Below are maximum shift of a host atom and density of states near the Fermi level of 17 point defects in crystals that contain tin, calculated with PBE using VASP 6.6.1.

```
crystal      crystal structure                                                            defect  max. shift of a host atom (Å)  DOS within 0.4 eV of the Fermi level (states/eV per atom)
Ti4AlMo2Sn                R-3m                               Al-on-Sn antisite, cell of 32 atoms                           0.06                                                      0.645
IrSn                 NiAs type                                      Ir vacancy, cell of 35 atoms                           0.06                                                      0.474
Cu2MoSnS6                   R3                 Mo-on-Cu antisite (6-fold site), cell of 30 atoms                           0.24                                                      0.453
Hf2SnC                P6_3/mmc                                       C vacancy, cell of 31 atoms                           0.06                                                      0.435
Pt2SnTe6                 P-3m1                 Pt-on-Te antisite (site 2 of 3), cell of 36 atoms                           0.52                                                      0.410
InAuPd3Sn                 P3m1  Pd vacancy (next to 3 Au, 2 In, 3 Pd and 3 Sn), cell of 35 atoms                           0.15                                                      0.398
ZrSnTe                  P4/nmm                                      Sn vacancy, cell of 23 atoms                           0.20                                                      0.389
CuAuSn2                     R3                        Cu vacancy (site 3 of 3), cell of 23 atoms                           0.13                                                      0.381
AuSn                 NiAs type                                  B interstitial, cell of 33 atoms                           1.04                                                      0.380
Sn4As3                    R-3m                                 Sn interstitial, cell of 29 atoms                           0.32                                                      0.344
MoSnO4                    Cmmm                                  H interstitial, cell of 25 atoms                           0.49                                                      0.296
GeSn                      P3m1                       Sn vacancy (next to 4 Sn), cell of 31 atoms                           0.62                                                      0.291
Si2GeSnC2                 P3m1                                      Sn vacancy, cell of 23 atoms                           0.51                                                      0.253
SiGe2Sn                    R3m              Ge vacancy (next to 3 Si and 1 Sn), cell of 27 atoms                           2.31                                                      0.250
ZrSnSe4                   Imma              Se vacancy (next to 2 Sn and 1 Zr), cell of 23 atoms                           0.50                                                      0.244
TaSi3SnC3                 Pmm2                                 Sn interstitial, cell of 33 atoms                           2.32                                                      0.143
Si3Ge2Sn2C3               P3m1                  Si-on-C antisite (site 2 of 3), cell of 30 atoms                           0.40                                                      0.106
```

At 0.645 states/eV per atom, the density of states near the Fermi level of the Al-on-Sn antisite in Ti4AlMo2Sn is the highest here. The density of states near the Fermi level of the Si-on-C antisite in Si3Ge2Sn2C3, 0.106 states/eV per atom, is the lowest. Crystals with a larger maximum shift of a host atom mostly have a lower density of states near the Fermi level. Compare the B interstitial in AuSn and the Si-on-C antisite in Si3Ge2Sn2C3: the maximum shift of a host atom of the B interstitial in AuSn is larger (1.04 Å against 0.40 Å), while its density of states near the Fermi level is higher (0.380 states/eV per atom against 0.106 states/eV per atom). Another exception is the Pt-on-Te antisite in Pt2SnTe6 against the Sn interstitial in Sn4As3. The maximum shift of a host atom of the Pt-on-Te antisite in Pt2SnTe6 is larger, 0.52 Å against 0.32 Å, but its density of states near the Fermi level of 0.410 states/eV per atom is higher than the 0.344 states/eV per atom of the Sn interstitial in Sn4As3. Split the table: the 4 crystals that contain silicon average 0.188 states/eV per atom in density of states near the Fermi level, the others 0.395 states/eV per atom.